The rows hold 7 crystals of space group F-43m that contain oxygen. Their lattice parameter a and formation energy are calculated values, obtained with LDA in the unnamed plane-wave code. The mean atomic masses need no calculation. The formulas fix them.

<table>
<tr><th>crystal</th><th>a (Å)</th><th>mean atomic mass (u)</th><th>formation energy (eV/atom)</th></tr>
<tr><td>LaHfAlPbO6</td><td>7.81</td><td>64.76</td><td>-3.1912</td></tr>
<tr><td>MgZnAl4O8</td><td>8.01</td><td>23.26</td><td>-3.1721</td></tr>
<tr><td>LaZrAlPbO6</td><td>7.83</td><td>56.03</td><td>-3.1630</td></tr>
<tr><td>LaTiAlPbO6</td><td>7.62</td><td>51.70</td><td>-3.1496</td></tr>
<tr><td>LaNbAlPbO6</td><td>7.75</td><td>56.20</td><td>-2.9128</td></tr>
<tr><td>LaAlSnPbO6</td><td>7.77</td><td>58.78</td><td>-2.6257</td></tr>
<tr><td>MgZnIn4O8</td><td>8.84</td><td>48.35</td><td>-1.9782</td></tr>
</table>

No crystal in the table exceeds MgZnIn4O8 in formation energy, at -1.9782 eV/atom. None falls below LaHfAlPbO6, at -3.1912 eV/atom. Across these rows, mean atomic mass and formation energy vary without a clear pattern.